Debye temperature, density, longitudinal speed of sound and volume per atom for a set of crystals of the Cu3Au type

For 15 crystals of the Cu3Au type, the Debye temperature, density, longitudinal speed of sound and volume per atom were calculated with PBEsol using VASP, and the results are collected in the following table.

| crystal | elastic Debye temperature (K) | density (g/cm³) | longitudinal speed of sound (km/s) | volume per atom (Å³) |
|---|---|---|---|---|
| NaHg3 | 105.08 | 11.154 | 1.94 | 23.3 |
| Zn3Pb | 110.98 | 8.835 | 2.74 | 19.0 |
| La3In | 182.41 | 7.195 | 3.16 | 30.7 |
| CdPt3 | 249.03 | 18.361 | 4.11 | 15.8 |
| ZrCd3 | 249.90 | 8.682 | 4.01 | 20.5 |
| AuPd3 | 262.26 | 14.175 | 4.35 | 15.1 |
| InCu3 | 298.59 | 9.290 | 4.50 | 13.7 |
| TiZn3 | 359.57 | 7.065 | 5.04 | 14.3 |
| Ni3Au | 362.83 | 12.853 | 4.96 | 12.0 |
| YNi3 | 377.81 | 8.058 | 5.16 | 13.7 |
| NiMo3 | 403.03 | 10.237 | 6.08 | 14.0 |
| PdRh3 | 445.02 | 12.530 | 5.95 | 13.8 |
| Ir3Ru | 484.25 | 20.267 | 5.95 | 13.9 |
| Ti3Al | 527.06 | 4.424 | 6.98 | 16.0 |
| IrRu3 | 548.57 | 15.204 | 6.67 | 13.5 |

- At one end of the range lies IrRu3, with a Debye temperature of 548.57 K. At the other lies NaHg3, with 105.08 K.
- In most cases, a crystal with a higher Debye temperature also has a higher longitudinal speed of sound.
- Ir3Ru and NiMo3 run against this tendency: the Debye temperature of Ir3Ru is higher (484.25 K against 403.03 K), yet its longitudinal speed of sound is lower (5.95 km/s against 6.08 km/s).